Crystals of space group R3m: calculated elastic constant C11, bulk modulus and maximum zone-centre phonon frequency without LO shift

We calculated the elastic constant C11, bulk modulus and maximum zone-centre phonon frequency without LO shift of 13 crystals of space group R3m with PET-MAD-S 1.6, using UPET, and the results are collected in the table. Whether all of these crystals can be made is not something such calculations reveal. Some of them exist only on paper.

```
crystal      C11 (GPa)  bulk modulus (GPa)  max. phonon at Γ, no LO shift (cm⁻¹)
B5PN4            590.6               292.7                                1186.5
YSc3AlN5         384.0               193.1                                 698.2
VWPC             368.9               244.3                                 653.6
ZrTaNb2N4        357.9               238.3                                 567.3
Al7AsP6          148.8                78.0                                 481.2
Al5AsP4          147.4                77.2                                 479.3
Al7As6P          132.0                69.5                                 440.6
SrCuAgSi         124.9                57.6                                 267.4
Re3MoTe4S4       123.8                70.0                                 391.4
PdPtTe2          108.0                50.8                                 190.8
In5As4N           95.0                62.4                                 518.4
In4SbAs2P         90.6                54.0                                 308.4
Mg3PbTe2Se2       87.4                51.1                                 288.4
```

The elastic constant C11 spans from 87.4 GPa for Mg3PbTe2Se2 up to 590.6 GPa for B5PN4. The elastic constant C11 and the bulk modulus tend to move together. A higher elastic constant C11 usually comes with a higher bulk modulus, but not in every case. PdPtTe2 does not fit this tendency: its elastic constant C11 is higher than that of In4SbAs2P (108.0 GPa against 90.6 GPa), yet its bulk modulus is lower (50.8 GPa against 54.0 GPa). Among the crystals, 4 contain nitrogen. Their mean elastic constant C11 is 356.9 GPa, whereas that of the others is 148.0 GPa.